# Hafnium vacancies: maximum shift of a host atom, maximum gap near the Fermi level, outward shift of the neighbours and defect formation energy

The table below lists the maximum shift of a host atom, maximum gap near the Fermi level, outward shift of the neighbours and defect formation energy of 13 hafnium vacancies, all calculated with PBEsol in VASP.

```
crystal	crystal structure	defect	max. shift of a host atom (Å)	max. gap near the Fermi level (eV)	mean outward shift of neighbours (Å)	defect formation energy (eV)
Ba2Hf7O16	R-3	Hf vacancy (6-fold site), cell of 24 atoms	0.2	4.38	0.21	18.7
Hf2SiGeO8	I-4	Hf vacancy (site 2 of 2), cell of 23 atoms	0.3	4.71	0.14	17.9
ZrHfSiGeO8	I-4	Hf vacancy, cell of 47 atoms	0.3	4.03	0.16	17.7
HfSnO4	Cmmm	Hf vacancy, cell of 23 atoms	0.2	2.51	0.14	17.6
Hf2GeSnO8	Pmmm	Hf vacancy (site 2 of 3), cell of 23 atoms	0.2	2.07	0.10	17.0
ZrHfO4	P-4m2	Hf vacancy, cell of 23 atoms	0.3	3.04	0.06	16.8
Hf2SiSnO8	Imm2	Hf vacancy (site 2 of 2), cell of 23 atoms	0.2	2.11	0.09	16.6
HfGeO4	I4_1/a	Hf vacancy, cell of 23 atoms	0.8	3.42	0.32	15.8
ZrHf2TiO8	Cmmm	Hf vacancy, cell of 23 atoms	1.0	2.84	0.34	15.4
HfZn2GeO6	R3	Hf vacancy, cell of 39 atoms	0.5	2.87	0.14	15.2
Hf2Si3C5	P3m1	Hf vacancy (site 1 of 2), cell of 29 atoms	0.2	0.76	-0.11	7.8
HfPtSi	half-Heusler	Hf vacancy, cell of 23 atoms	0.1	0.86	-0.07	5.3
HfNb2O6	P4_2/mnm	Hf vacancy, cell of 35 atoms	0.4	2.05	0.13	4.2
```

Of the crystals in the table, the Hf vacancy in Hf2SiGeO8 has the largest maximum gap near the Fermi level, 4.71 eV, and the Hf vacancy in Hf2Si3C5 the smallest, 0.76 eV. On the whole, a higher defect formation energy goes with a larger maximum gap near the Fermi level in this table. A case that runs against it is the Hf vacancy in HfSnO4, whose defect formation energy of 17.6 eV exceeds the 15.8 eV of the Hf vacancy in HfGeO4, while its maximum gap near the Fermi level of 2.51 eV is smaller than the value for the Hf vacancy in HfGeO4, 3.42 eV. With defect formation energies of 17.9 eV and 17.6 eV, the Hf vacancy in Hf2SiGeO8 and the Hf vacancy in HfSnO4 are close in defect formation energy, but their maximum gaps near the Fermi level (4.71 eV and 2.51 eV) are not.

The defect energies assume that atoms are exchanged with the pure elements, and the defects carry no charge.